**Computed distance to the site's neighbours and change in volume per atom across point defects in crystals that contain germanium**

None of the values below were measured. The distance to the site's neighbours and change in volume per atom of these 8 point defects in crystals that contain germanium were calculated with GFN1-xTB in tblite 0.8.0.

```
crystal   crystal structure                      defect  mean distance to neighbours (Å)  change in volume (%)
Si3Ge4Sn               Amm2  Bi-doped, cell of 32 atoms                           2.7316                 1.388
Si3Ge5                P-43m  Bi-doped, cell of 32 atoms                           2.7055                 1.369
SiGe2Sn               P-4m2  As-doped, cell of 32 atoms                           2.5557                -0.227
SiGe2                  Cmcm   P-doped, cell of 24 atoms                           2.4928                -0.636
Si3Ge                  Fmm2                     4.17% P                           2.4212                -0.774
Ge5Sn3                 P3m1                    16.7% In                           2.6779                -1.010
SiGe4                 I-4m2   P-doped, cell of 50 atoms                           2.4107                -1.013
Ge                 P6_3/mmc                     12.5% P                           2.4510                -2.252
```

Bi-doped Si3Ge4Sn tops the list for change in volume per atom with 1.388 %, while Ge with 12.5% P comes last with -2.252 %. By and large, the larger the change in volume per atom, the larger the distance to the site's neighbours. The tendency has exceptions, among them P-doped SiGe2 and Ge5Sn3 with 16.7% In. Although the change in volume per atom of P-doped SiGe2 is larger, at -0.636 % against -1.010 %, its distance to the site's neighbours is smaller: 2.4928 Å against 2.6779 Å.